A table of density and volume per atom for crystals of three elements

Using GPAW with PBE, I calculated the density and volume per atom of 12 crystals of three elements, and these are the values. The mean atomic mass is not a calculated result but follows from the formula.

| crystal | density (g/cm³) | volume per atom (Å³) | mean atomic mass (u) |
|---|---|---|---|
| Ni2TeSe (P-3m1) | 7.9 | 16.993 | 81 |
| HfTa3Si4 (Pm) | 10.9 | 15.869 | 104 |
| KAuF4 (I4/mcm) | 4.6 | 18.609 | 52 |
| TiFeH2 (Cmmm) | 5.8 | 7.511 | 26 |
| ScGaF6 (R-3) | 3.2 | 14.647 | 29 |
| PdRuSi4 (R-3m) | 5.6 | 15.760 | 53 |
| Ba2OsH6 (Fm-3m) | 5.9 | 14.750 | 52 |
| Ge3PbSe4 (Pm-3m) | 6.2 | 24.658 | 93 |
| Ti6Si2B (P-62m) | 4.4 | 14.703 | 39 |
| Ge3SnC4 (Pm) | 5.8 | 13.753 | 48 |
| MnCoP (Pnma) | 7.1 | 11.359 | 48 |
| Au4PbBi (F-43m) | 14.9 | 22.323 | 201 |

- At the top of the range in volume per atom is Ge3PbSe4 with 24.658 Å³, at the bottom TiFeH2 with 7.511 Å³.
- Most crystals with a higher mean atomic mass also have a larger volume per atom.
- One exception is HfTa3Si4: its mean atomic mass is higher than that of KAuF4 (104 u against 52 u), yet its volume per atom is smaller (15.869 Å³ against 18.609 Å³).

I expect the PBE densities to be slightly low, since PBE usually overestimates volumes a little.